## Calculated Debye temperature, longitudinal speed of sound, density and shear modulus for crystals that contain gold

Here 19 crystals that contain gold appear with their Debye temperature, longitudinal speed of sound, density and shear modulus, each computed with PET-OMat-S using UPET 0.3.1.

```
crystal	structure	elastic Debye temperature (K)	longitudinal speed of sound (km/s)	density (g/cm³)	shear modulus (GPa)
FeNiAu2	P4/mmm	216	3.700	14.277	35.47
ScAuGe	half-Heusler	251	4.226	8.394	35.73
Zn2AuRe	P4/mmm	201	3.717	13.956	30.55
InAgAu	half-Heusler	29	2.494	10.056	0.59
YAuS2	P3m1	160	3.311	5.891	11.25
CuAuPt4Sn2	Amm2	184	3.527	15.776	30.64
CuAuPd4Sn2	Pmmm	233	3.922	11.533	36.08
Sc2Au2GeSn	P-4m2	250	3.997	8.533	37.55
FeAuB8	C2/m	642	6.970	6.698	104.14
CuAuSn2	P-6m2	192	3.295	9.569	24.48
Au4AsP5	Cm	228	3.736	8.492	28.90
Mn2NiAu	P4/mmm	292	4.481	10.645	47.50
CoAgAu2	C2/m	177	3.288	14.165	25.30
AuPd3Sn4	C2/m	167	3.421	9.623	18.21
Au3SiSn3	Cm	134	2.861	9.866	12.75
AgAuPd2	C2/m	235	3.835	13.033	41.42
BaHfAl4Au4	P4mm	180	3.345	9.749	20.99
In4Au3Sn2	P-3m1	140	2.587	9.420	14.25
InAuSn3	Cc	131	2.760	8.483	11.23
```

The density peaks at 15.776 g/cm³ for CuAuPt4Sn2 and bottoms out at 5.891 g/cm³ for YAuS2. Sorting by the density leaves the shear modulus without any clear pattern.

Calculations of this kind do not show whether all of these crystals can be made, and some of them exist only on paper.